Point defects in crystals that contain silicon: distance to the site's neighbours and substitution energy

This screening covers 10 point defects in crystals that contain silicon. For each crystal, the distance to the site's neighbours and substitution energy were computed at the r2SCAN level using the unnamed plane-wave code.

| crystal | crystal structure | defect | mean distance to neighbours (Å) | substitution energy (eV) |
|---|---|---|---|---|
| VSiC2 | P3m1 | Ga-doped, cell of 32 atoms | 2.0133 | 1.4 |
| Si4GeC3 | Amm2 | P-doped, cell of 32 atoms | 2.1624 | −1.7 |
| Si3Ge2C | Cm | P-doped, cell of 36 atoms | 2.3808 | −1.3 |
| ZnCu2SiSe4 | I-4 | Al-doped, cell of 32 atoms | 2.4235 | 1.1 |
| NbReSi | P-62m | Al-doped, cell of 27 atoms | 2.4694 | 0.7 |
| SrSi2 | P4_332 | As-doped, cell of 24 atoms | 2.5188 | −0.2 |
| Si7C | Pmm2 | In-doped, cell of 32 atoms | 2.5415 | 0.2 |
| WSi2 | P6_222 | Ge-doped, cell of 27 atoms | 2.6446 | 0.8 |
| SiGe | zinc blende | Bi-doped, cell of 54 atoms | 2.6767 | 1.7 |
| ThSiS | I4/mmm | Ge-doped, cell of 30 atoms | 2.9514 | −0.3 |

Knowing the distance to the site's neighbours of a crystal in this table does not help predict its substitution energy. 4 crystals in the table contain carbon. Their mean distance to the site's neighbours is 2.2745 Å. The remaining crystals average 2.6141 Å.

Defect energies are given for neutral defects. The reference for exchanged atoms is the pure elements.